Overview of the elastic constant C13 and formation energy of crystals of space group P-62m

I computed the elastic constant C13 and formation energy of 13 crystals of space group P-62m at the MACE-MPA-0 level with MACE, and the table below summarizes the values.

| crystal | C13 (GPa) | formation energy (eV/atom) |
|---|---|---|
| Mn3Co3Sb2As | 81.03 | -0.0798 |
| Ta2VN3 | 315.27 | -0.9705 |
| Hf3P2S3 | 37.16 | -1.1410 |
| Sc3CuSe2S3 | 31.26 | -1.1883 |
| HfRhSi | 157.28 | -1.0467 |
| NbGaP | 98.69 | -0.4327 |
| Ta2WN3 | 255.38 | -0.7939 |
| Hf3As2S3 | 37.44 | -1.1000 |
| NiRu2 | 173.20 | 0.1121 |
| CoMoB | 296.40 | -0.3959 |
| Li6NiPb2 | 16.50 | -0.1071 |
| MnCuP | 38.62 | -0.1818 |
| NiPtSi | 182.63 | -0.5560 |

The elastic constants C13 show no clear dependence on the formation energies in this table. The formation energy ranges from -1.1883 eV/atom for Sc3CuSe2S3 to 0.1121 eV/atom for NiRu2. The mean formation energy is -1.1431 eV/atom among the 3 crystals that contain sulfur and -0.4452 eV/atom among the others.